For 15 crystals of three elements I computed the minimum direct gap, density and volume per atom with AM05 in Quantum ESPRESSO 7.5, and the results are collected in the table below. The mean atomic mass in the table is not a calculated result but follows directly from the formula.

| crystal | structure | minimum direct gap (eV) | mean atomic mass (u) | density (g/cm³) | volume per atom (Å³) |
|---|---|---|---|---|---|
| TiSiC2 | P6_3mc | 1.2 | 24.99 | 3.6 | 11.600 |
| Al2CO | R-3m | 0.6 | 20.49 | 3.4 | 9.999 |
| La2MgO4 | I4/mmm | 2.6 | 52.30 | 6.5 | 13.428 |
| MgRh2O4 | spinel | 1.0 | 42.02 | 6.3 | 11.152 |
| SrTiO3 | I4/mcm | 2.0 | 36.70 | 5.1 | 11.850 |
| TiSiC2 | P-4m2 | 0.4 | 24.99 | 3.6 | 11.651 |
| CsCaBr3 | cubic perovskite | 4.7 | 82.54 | 3.7 | 37.278 |
| RbLaO2 | R-3m | 3.5 | 64.09 | 5.4 | 19.625 |
| Ba2PCl | R-3m | 1.2 | 85.27 | 4.0 | 35.029 |
| BaMg2Sb2 | P-3m1 | 1.5 | 85.89 | 4.5 | 31.904 |
| HfTiO4 | P-4m2 | 2.5 | 48.39 | 7.8 | 10.329 |
| YAlO3 | I4/mcm | 3.7 | 32.78 | 5.4 | 10.067 |
| MgCdSe2 | P-4m2 | 1.5 | 73.66 | 4.5 | 27.473 |
| HfGeO4 | P-4m2 | 1.3 | 52.52 | 8.4 | 10.429 |
| BaSiO3 | Amm2 | 3.5 | 42.68 | 5.3 | 13.278 |

As a rough rule in this table, the mean atomic mass is higher for crystals whose volume per atom is larger, although not every pair follows it. This does not hold for SrTiO3 and HfGeO4: the volume per atom of SrTiO3 is larger (11.850 Å³ compared with 10.429 Å³), but its mean atomic mass is lower, 36.70 u against 52.52 u. The volume per atom is largest for CsCaBr3, at 37.278 Å³, and smallest for Al2CO, at 9.999 Å³. For the 9 crystals that contain oxygen, the mean volume per atom is 12.240 Å³. The rest of the table averages 25.823 Å³.